We used CP2K with LDA to calculate the maximum gap near the Fermi level and maximum atomic spin moment of 6 point defects in crystals that contain nitrogen, and the table summarizes what came out. Before the calculations, the structures were relaxed with a different method, HSE06.

```
crystal,crystal structure,defect,max. gap near the Fermi level (eV),max. spin moment of an atom (μB)
GaN,zinc blende,"Ni-doped, cell of 32 atoms",0.589,1.6
MgSiN2,Pna2_1,12.5% Sb,0.987,0.7
AlN,wurtzite,"Mn-doped, cell of 72 atoms",1.485,3.7
ZnCN2,I-42d,"Ga-doped, cell of 48 atoms",2.217,0.6
Mg2PN3,Cmc2_1,"Ag-doped, cell of 48 atoms",2.743,0.2
CN,Pnnm,"Ga-doped, cell of 64 atoms",2.891,0.3
```

Across the table, the maximum atomic spin moment ranges from 0.2 μB for Ag-doped Mg2PN3 to 3.7 μB for Mn-doped AlN. The maximum atomic spin moment and the maximum gap near the Fermi level broadly move in opposite directions: a larger maximum atomic spin moment usually comes with a smaller maximum gap near the Fermi level. Mn-doped AlN and Ni-doped GaN go against this tendency: with a maximum atomic spin moment of 3.7 μB, Mn-doped AlN exceeds Ni-doped GaN (1.6 μB) in this respect, yet its maximum gap near the Fermi level, 1.485 eV, is larger than that of Ni-doped GaN, 0.589 eV.